The following table covers 7 crystals that contain oxygen. The band gap and effective hole mass given there were calculated in the unnamed code with r2SCAN. The structures were not relaxed in these calculations but had been relaxed with PBE+D3(BJ) before.

| crystal | structure | band gap (eV) | hole mass (mₑ) |
|---|---|---|---|
| W3MoO8 | Imm2 | 0.840 | 0.49 |
| V2O5 | P2_1/m | 1.801 | 2.80 |
| W3MoS4O4 | Cm | 0.846 | 0.53 |
| LiBiO2 | P4mm | 1.788 | 0.75 |
| AgBiO2 | P4mm | 0.336 | 0.55 |
| W3MoS2O6 | Cm | 0.932 | 0.65 |
| W3MoS6O2 | Cm | 0.932 | 0.68 |

At 1.801 eV, the band gap of V2O5 is the largest in the table. That of AgBiO2, at 0.336 eV, is the smallest. There is a general tendency for the effective hole mass to be larger where the band gap is larger.

An exception can be seen in W3MoO8, whose band gap (0.840 eV) is larger than that of AgBiO2 (0.336 eV), while its effective hole mass (0.49 mₑ) is smaller than that of AgBiO2 (0.55 mₑ). V2O5 and LiBiO2 have nearly the same band gap (1.801 eV and 1.788 eV) but clearly different values of effective hole mass (2.80 mₑ and 0.75 mₑ).